## Computed volume per atom and band gap of crystals of space group R-3 that contain sulfur

Each row is one of 9 crystals of space group R-3 that contain sulfur. The columns hold the volume per atom and band gap. We calculated them in VASP with r2SCAN. Calculations like these do not tell us whether all of these crystals can be made. Some exist only on paper.

```
crystal    volume per atom (Å³)  band gap (eV)
Li2MoGeS6                17.802            0.0
MgMn4S6                  17.591            0.0
Li3SbS3                  20.919            2.3
MgNi4S6                  14.658            0.0
ScInB2S6                 19.429            1.6
LaScB2S6                 22.043            2.3
TlMo6S8                  19.545            0.0
Ti3NiS6                  16.918            0.0
CoNiS3                   14.344            0.0
```

Crystals with a larger band gap tend to have a larger volume per atom as well. ScInB2S6 and TlMo6S8 break the pattern. ScInB2S6 has the larger band gap, at 1.6 eV against 0.0 eV. Its volume per atom, 19.429 Å³, is smaller than the 19.545 Å³ of TlMo6S8. LaScB2S6 has the largest volume per atom in the table, at 22.043 Å³. CoNiS3 has the smallest volume per atom, at 14.344 Å³.